The table below lists 14 point defects in crystals that contain manganese with their density of states near the Fermi level and maximum atomic spin moment, all calculated with PBE in CP2K 2026.2. Before these calculations, the structures were relaxed with a different method, PBEsol.

\begin{tabular}{lrrrr}
\hline
crystal & crystal structure & defect & DOS within 0.4 eV of the Fermi level (states/eV per atom) & max. spin moment of an atom (μB) \\
\hline
CaMn2Te3 & P-3m1 & Te vacancy (next to 3 Ca and 3 Mn), cell of 23 atoms & 0.30 & 4.73 \\
LiMg6MnO8 & P4/mmm & O vacancy (next to 2 Li and 4 Mg), cell of 31 atoms & 0.12 & 4.39 \\
MnCu2SnS4 & I-42m & 25\% Pd & 0.31 & 4.35 \\
BaMn2As2 & I4/mmm & Ba vacancy, cell of 24 atoms & 0.38 & 3.61 \\
MnCoP & Pnma & 25\% S & 0.48 & 2.88 \\
LaMn2Ge2 & I4/mmm & In-doped, cell of 25 atoms & 0.70 & 2.61 \\
Mn2CdSi & P4/mmm & 25\% In & 0.62 & 2.61 \\
VMnCS & P3m1 & 25\% N & 0.61 & 2.54 \\
MnB2 & P6/mmm & Co-doped, cell of 24 atoms & 0.30 & 2.48 \\
MnAlIn & Fmmm & 25\% Ge & 0.58 & 2.27 \\
LaMn2Si2 & I4/mmm & 10\% Sb, −1.5\% biaxial strain in the (001) plane & 0.58 & 2.19 \\
TaMnSi & P-62m & Ge-doped, cell of 27 atoms & 0.67 & 0.95 \\
La2MnCoSi2 & P-4m2 & Ca-doped, cell of 24 atoms & 0.86 & 0.00 \\
MnAl2Mo3 & P4mm & Mn vacancy, cell of 23 atoms & 0.76 & 0.00 \\
\hline
\end{tabular}

Among these crystals, Ca-doped La2MnCoSi2 has the highest density of states near the Fermi level, at 0.86 states/eV per atom, and the O vacancy in LiMg6MnO8 the lowest density of states near the Fermi level, at 0.12 states/eV per atom. Crystals with a higher density of states near the Fermi level mostly have a smaller maximum atomic spin moment, although this is a tendency rather than a strict rule.

An exception appears with In-doped LaMn2Ge2 and LaMn2Si2 with 10% Sb. The maximum atomic spin moment of In-doped LaMn2Ge2 is larger (2.61 μB, against 2.19 μB for LaMn2Si2 with 10% Sb), even though In-doped LaMn2Ge2 has the higher density of states near the Fermi level (0.70 states/eV per atom, against 0.58 states/eV per atom). Averaged over the 3 crystals that contain lanthanum, the density of states near the Fermi level is 0.71 states/eV per atom, compared with 0.47 states/eV per atom for the remaining crystals.